Table: band gap, ionisation energy and electron affinity of films that contain bismuth

The table lists 14 films that contain bismuth together with their band gap, ionisation energy and electron affinity. All values were calculated with PBEsol in Quantum ESPRESSO 7.5.

```
crystal              crystal structure                    film  band gap (eV)  ionisation energy (eV)  electron affinity (eV)
SrBi2O6(11-20)                   P-31m                   8.4 Å           0.73                    6.95                    6.22
BiVO4(110)                    I4_1/amd                   5.2 Å           3.24                    7.76                    4.52
BiSbTe2S(010)                       Pm                  10.5 Å           0.53                    4.95                    4.43
BiP(11-20)                         R3m                   6.1 Å           0.26                    4.61                    4.35
TaBiTe4(100)                    Pmn2_1                   7.7 Å           0.49                    4.83                    4.33
BiSbSe3(100)                      Pnma                  17.4 Å           0.93                    5.26                    4.33
GaBiO3(11-20)                      R3c                   8.3 Å           2.30                    6.47                    4.16
Bi4Te3S3(010)                       Cm                   8.4 Å           0.88                    4.90                    4.01
Al4Ga2Bi3Sb3(11-20)                  –  9 Å, Bi at the surface           0.45                    4.34                    3.89
In5BiSb4(11-20)                    R3m                   9.3 Å           0.64                    4.49                    3.84
Bi4PClO4(010)                     C2/m                   3.8 Å           0.97                    4.36                    3.39
TlBiS2(11-20)                     R-3m                   4.1 Å           1.85                    4.98                    3.12
BaBiBrO2(100)                     I4mm                   8.1 Å           2.07                    4.92                    2.84
Sc2BiBrO4(101)                  P4/mmm                   7.2 Å           2.85                    5.46                    2.60
```

Compare the columns for band gap and ionisation energy. Where the band gap is larger, the ionisation energy is mostly higher too. Bi4PClO4(010) and BiSbTe2S(010) go against this tendency. Bi4PClO4(010) has the larger band gap of the two (0.97 eV and 0.53 eV), but its ionisation energy of 4.36 eV is lower than that of BiSbTe2S(010), which is 4.95 eV. BiVO4(110) has the highest ionisation energy in the table, 7.76 eV. At the other end, Al4Ga2Bi3Sb3(11-20) has the lowest ionisation energy, 4.34 eV. The 6 crystals that contain oxygen have a mean ionisation energy of 5.99 eV. For the rest, the mean is 4.79 eV.